## Computed values for silicon-doped crystals: gap between filled and empty levels and maximum atomic spin moment

What follows is a table of 7 silicon-doped crystals. The gap between filled and empty levels and maximum atomic spin moment given for each were calculated in CP2K with PBE. All crystal structures were first relaxed with a different method, namely PBEsol, and then used in these calculations.

```
crystal     crystal structure                             defect  gap between filled and empty levels (eV)  max. spin moment of an atom (μB)
Ag3AsS3                   R3c         Si-doped, cell of 28 atoms                                     0.000                              0.27
TaGaCd2P4                Pmm2         Si-doped, cell of 32 atoms                                     0.000                              0.30
Li2PNO2                Cmc2_1         Si-doped, cell of 36 atoms                                     0.044                              0.39
Ca2NCl                   R-3m         Si-doped, cell of 28 atoms                                     0.000                              0.62
K4HgAsP                   R3m         Si-doped, cell of 28 atoms                                     0.000                              0.63
MgScGaSnN4                 Pm         Si-doped, cell of 32 atoms                                     0.517                              0.70
BN                          –  Si-doped, sheet, cell of 32 atoms                                     0.921                              0.83
```

Of all the crystals in the table, Si-doped BN has the largest maximum atomic spin moment, 0.83 μB, and Si-doped Ag3AsS3 the smallest, 0.27 μB. As a broad tendency, the crystals with the larger maximum atomic spin moment are also those with the larger gap between filled and empty levels, but the tendency admits exceptions. Si-doped K4HgAsP is an exception: its maximum atomic spin moment is larger than that of Si-doped Li2PNO2 (0.63 μB against 0.39 μB), yet its gap between filled and empty levels is smaller, 0.000 eV against 0.044 eV. Averaged over the 4 crystals that contain nitrogen, the maximum atomic spin moment comes to 0.64 μB, compared with 0.40 μB for the rest.